**Table of ionisation energy, surface energy, electron affinity and band gap for films that contain beryllium**

With GPAW 26.7.0, the ionisation energy, surface energy, electron affinity and band gap were computed at the r2SCAN level for 14 films that contain beryllium, which are collected in the following table.

| crystal | crystal structure | film | ionisation energy (eV) | surface energy (J/m²) | electron affinity (eV) | band gap (eV) |
|---|---|---|---|---|---|---|
| BeSiAs2(110) | I-42d | 7.5 Å | 5.479 | 0.990 | 4.7 | 0.75 |
| BeF2(0001) | P3_121 | 8.7 Å | 10.157 | 0.950 | 2.1 | 8.03 |
| NaBeAs(11-20) | P6_3/mmc | 7.6 Å | 4.757 | 0.905 | 2.7 | 2.06 |
| BeS(110) | zinc blende | 5.2 Å | 6.763 | 0.751 | 4.0 | 2.75 |
| CaBe2As2(11-20) | P-3m1 | 3.9 Å | 4.644 | 0.629 | 2.3 | 2.33 |
| Zn2BeSeS2(010) | Imm2 | 11.1 Å | 6.056 | 0.575 | 2.9 | 3.18 |
| Zn2BeS3(11-20) | P3m1 | 5.5 Å | 6.453 | 0.562 | 3.6 | 2.89 |
| Zn2BeTeS2(010) | Imm2 | 7.8 Å | 5.062 | 0.462 | 3.1 | 1.94 |
| ZnBeCdSe3(11-20) | P3m1 | 5.9 Å | 6.054 | 0.349 | 3.6 | 2.47 |
| MgBeSe2(11-20) | P3m1 | 7.8 Å | 6.252 | 0.330 | 2.5 | 3.73 |
| Zn2BeSe2S(11-20) | P3m1 | 7.6 Å | 6.149 | 0.314 | 3.1 | 3.04 |
| BeCd4Te3Se2(010) | Cm | 8.7 Å | 5.781 | 0.283 | 3.8 | 2.01 |
| ZnBeHgTe3(010) | Cm | 8.5 Å | 5.421 | 0.247 | 3.4 | 1.99 |
| MgBeHgS3(11-20) | P3m1 | 3.9 Å | 6.178 | 0.243 | 3.3 | 2.89 |

The largest band gap in the table is found for BeF2(0001) (8.03 eV), the smallest for BeSiAs2(110) (0.75 eV). The ionisation energy and the band gap largely increase together: the larger the band gap, the higher the ionisation energy in most cases. An exception to this tendency is CaBe2As2(11-20): its band gap is larger than that of BeSiAs2(110) (2.33 eV against 0.75 eV), yet its ionisation energy is lower (4.644 eV against 5.479 eV). Of the crystals listed, 3 contain arsenic. Their mean band gap is 1.71 eV, against 3.17 eV for the remaining entries.